For 14 crystals that contain chlorine, we calculated the band gap, density and volume per atom with vdW-DF-cx, using SIESTA, and the results are collected in the table below. The column for mean atomic mass is derived from each formula and does not depend on the calculations.

```
crystal     structure  band gap (eV)  density (g/cm³)  volume per atom (Å³)  mean atomic mass (u)
CuAuICl          Pmm2          0.198              6.5                  26.9                 105.7
Ag2BrCl        P4/mmm          0.790              6.1                  22.4                  82.8
Ti2I3Cl3           Pm          0.000              4.0                  30.0                  72.8
CsRbCl2         P-3m1          5.129              3.2                  38.1                  72.3
AgCl        rock salt          1.044              5.7                  20.9                  71.7
Cs2InAgCl6      Fm-3m          0.872              4.0                  28.8                  70.1
KInBrCl          P4mm          2.597              3.9                  28.7                  67.3
Cs2NaLaCl6     P4/mmm          2.726              3.1                  34.4                  64.0
SnCl2       CdI2 type          1.965              3.7                  28.6                  63.2
WMoN2Cl2        P-6m2          0.000              7.7                  13.6                  63.1
CsNiCl3      P6_3/mmc          0.930              3.9                  25.6                  59.6
AlAgNCl           R3m          0.000              3.9                  19.5                  46.1
MgCl2        P6_3/mmc          3.444              2.0                  26.6                  31.7
LiCl         wurtzite          5.882              1.6                  21.4                  21.2
```

Among these crystals, WMoN2Cl2 has the highest density at 7.7 g/cm³, while LiCl has the lowest at 1.6 g/cm³. The band gap and the density largely run against each other, so a larger band gap mostly comes with a lower density.

Compare AgCl with AlAgNCl. The band gap is larger for AgCl (1.044 eV against 0.000 eV), but the density of AgCl is higher (5.7 g/cm³ against 3.9 g/cm³). Ag2BrCl and Ti2I3Cl3 likewise do not follow the pattern: with a band gap of 0.790 eV, Ag2BrCl lies above Ti2I3Cl3 at 0.000 eV, but the density of Ag2BrCl, 6.1 g/cm³, is higher than the 4.0 g/cm³ found for Ti2I3Cl3.